Here we turn to 9 crystals that contain oxygen. Their volume per atom and density, as listed in the table, come from calculations with vdW-DF performed in SIESTA 5.4.2. As for the mean atomic mass, it follows from the formula alone and is not a product of the calculations.

```
crystal	structure	volume per atom (Å³)	mean atomic mass (u)	density (g/cm³)
Ta2O5	Cmmm	14.4	63.13	7.29
Ba2CaWO6	I4/m	15.7	59.46	6.28
Zr3HfO8	P-42m	11.9	48.35	6.74
NbO2	rutile	12.3	41.63	5.61
CaVAsO6	Cm	15.0	29.10	3.21
TiVO4	Imm2	11.7	27.13	3.84
MgV2O6	C2/m	13.8	24.69	2.98
MgTiO3	P4mm	13.2	24.03	3.01
SiO2	P3_221	12.6	20.03	2.64
```

The density ranges from 2.64 g/cm³ for SiO2 to 7.29 g/cm³ for Ta2O5. Where the density is higher, the mean atomic mass is usually higher too. Counter to this trend, the density of Zr3HfO8 (6.74 g/cm³) is higher than that of Ba2CaWO6 (6.28 g/cm³), and yet the mean atomic mass of Zr3HfO8 (48.35 u) is lower than that of Ba2CaWO6 (59.46 u). Although the atoms of Ba2CaWO6 are heavier on average than those of Zr3HfO8, Ba2CaWO6 has the lower density. Each atom takes up more room, 15.7 Å³ against 11.9 Å³. Density being mean atomic mass divided by volume per atom, this difference in volume decides the matter.